Calculations with LDA, run in Quantum ESPRESSO, provide the mean nearest-neighbour distance, density and formation energy of the 18 crystals that contain phosphorus below. The formula of each crystal fixes its mean atomic mass, so this column is not a calculated result.

| crystal | structure | mean nearest-neighbour distance (Å) | density (g/cm³) | mean atomic mass (u) | formation energy (eV/atom) |
|---|---|---|---|---|---|
| Al3B3P2N4 | Cm | 1.6389 | 2.721 | 19 | -0.647 |
| Al2PN | R3m | 2.0130 | 2.809 | 25 | -0.807 |
| Ca2PI | R-3m | 2.9096 | 3.621 | 60 | -1.624 |
| Al5P2N3 | R-3m | 2.1576 | 3.690 | 24 | -0.784 |
| Al2GaSbP2 | P3m1 | 2.3892 | 3.785 | 51 | -0.310 |
| Li4Zn4AsP3 | P-43m | 2.4372 | 4.214 | 38 | -0.566 |
| GaP | zinc blende | 2.3325 | 4.279 | 50 | -0.415 |
| Zn2PHO5 | P-1 | 1.5122 | 4.359 | 27 | -2.043 |
| Ga2PN | P-4m2 | 2.0807 | 5.112 | 46 | -0.355 |
| Mo2P2O | R-3m | 2.0622 | 5.169 | 54 | -0.531 |
| In3AsP2 | P3m1 | 2.5416 | 5.219 | 80 | -0.203 |
| V6PN2 | P-31m | 1.9903 | 5.934 | 41 | -0.906 |
| MoP | rock salt | 2.4374 | 7.278 | 63 | -0.076 |
| In4Bi3P | Amm2 | 2.8729 | 8.761 | 140 | 0.044 |
| Ti2Ta2PN3 | I4/mmm | 2.1722 | 9.988 | 66 | -1.276 |
| TaP | WC type | 2.4996 | 11.626 | 106 | -1.041 |
| Hf2Ru2AsP | P-6 | 2.5043 | 12.294 | 111 | -0.986 |
| WP | Pnma | 2.4444 | 12.677 | 107 | -0.486 |

The mean atomic mass and the mean nearest-neighbour distance mostly rise together: a higher mean atomic mass usually comes with a larger mean nearest-neighbour distance. Compared with Li4Zn4AsP3, Mo2P2O has a higher mean atomic mass (54 u against 38 u) and still a mean nearest-neighbour distance that is smaller (2.0622 Å against 2.4372 Å). Ca2PI shows the largest mean nearest-neighbour distance in the table, at 2.9096 Å, while Zn2PHO5 shows the smallest mean nearest-neighbour distance, at 1.5122 Å.